Sheets that contain sulfur: energy above the bulk and band gap

What this table holds is the energy above the bulk and band gap of 13 sheets that contain sulfur. None of it is measured: every value comes from rVV10 calculations run in VASP.

```
crystal             form  energy above the bulk (J/m²)  band gap (eV)
Ge3SnSe2S2      2 layers                          0.60          1.102
SnS         single layer                          0.56          1.534
Ge2SeS          3 layers                          0.53          1.105
GeSnSeS         2 layers                          0.50          0.834
TiTeS           3 layers                          0.44          0.000
InGe2SbS5       2 layers                          0.42          0.474
PtSn2Se3S3  single layer                          0.40          0.907
SiS2            2 layers                          0.40          1.343
ZrS3        single layer                          0.39          1.193
Sn4TeS7         2 layers                          0.39          0.502
ZrSeS       single layer                          0.38          0.808
VSnS4           2 layers                          0.37          0.000
Th2SeS5     single layer                          0.33          1.533
```

Sorting by energy above the bulk leaves the band gaps scattered, so for this set there is no clear link between them. If you run down the column, Ge3SnSe2S2 has the highest energy above the bulk at 0.60 J/m², and Th2SeS5 has the lowest at 0.33 J/m². Of the crystals here, 4 contain germanium. Their mean energy above the bulk is 0.51 J/m², against 0.41 J/m² for the others.